**Calculated mean nearest-neighbour distance and surface energy for films that contain palladium**

The values in this table are mean nearest-neighbour distance and surface energy for 7 films that contain palladium, calculated in UPET at the PET-OMat-S level.

```
crystal,crystal structure,film,mean nearest-neighbour distance (Å),surface energy (J/m²)
Sr4PdPb(100),Pmn2_1,8.0 Å,3.08,0.3
PdIrGe2(010),Pmc2_1,18.6 Å,2.49,1.3
Ni3Pd(100),Pmmn,4.1 Å,2.46,1.7
NiPd(10-10),R-3m,5.4 Å,2.51,1.7
Ti3CoPd2Ge3(010),Amm2,17.2 Å,2.50,1.8
CoNiPd(100),I4mm,5.3 Å,2.41,1.9
Ni4PdPt2(11-20),R3m,4.0 Å,2.45,2.0
```

Crystals with a larger mean nearest-neighbour distance tend to have a lower surface energy, though this is a tendency rather than a strict rule. NiPd(10-10) goes against this. Its mean nearest-neighbour distance is larger than that of PdIrGe2(010) (2.51 Å against 2.49 Å), yet its surface energy is higher (1.7 J/m² against 1.3 J/m²). The mean nearest-neighbour distance is largest for Sr4PdPb(100), with 3.08 Å, and smallest for CoNiPd(100), with 2.41 Å.